Using UPET with PET-OMat-S, the elastic constant C11 and Young's modulus were calculated for 17 crystals that contain nickel, and the results are collected in the table below.

| crystal | structure | C11 (GPa) | Young's modulus (GPa) |
|---|---|---|---|
| La2Ni2Sn | P4/mbm | 83.2 | 56.61 |
| EuGaNi2Si | I4mm | 140.4 | 86.66 |
| FeNiAs4 | R-3m | 168.6 | 91.86 |
| ZnNi2Ge | Heusler | 161.8 | 93.48 |
| KNiF3 | cubic perovskite | 137.9 | 100.41 |
| NiIr2Si6 | I4/mmm | 216.2 | 101.83 |
| SrTiNi2Sb2 | R3m | 140.7 | 104.43 |
| Ni6SbSe2 | I4mm | 161.8 | 106.20 |
| Ni6AuHg | P-6m2 | 222.1 | 120.50 |
| NiCu2Ag | P4/mmm | 177.2 | 127.52 |
| MnNi | CsCl type | 184.2 | 133.83 |
| FeCo3Ni3Ge | P4mm | 219.9 | 203.31 |
| Ni3Ge | Cu3Au type | 275.1 | 227.94 |
| Co2Ni4Pd | R-3m | 326.1 | 231.40 |
| Ta7Ni6 | R-3m | 327.5 | 231.66 |
| Al2NiRu | P4/mmm | 265.6 | 243.85 |
| NiRhRu | P3m1 | 444.6 | 322.32 |

The Young's modulus ranges from 56.61 GPa for La2Ni2Sn up to 322.32 GPa for NiRhRu. When the crystals are compared, those with a higher elastic constant C11 usually also show a higher Young's modulus, though there may be exceptions. An exception is FeNiAs4: its elastic constant C11 is higher than that of SrTiNi2Sb2 (168.6 GPa against 140.7 GPa), yet its Young's modulus is lower (91.86 GPa against 104.43 GPa). The calculations describe the crystals as they would be, but they do not show whether all of them can be made. Some exist only on paper.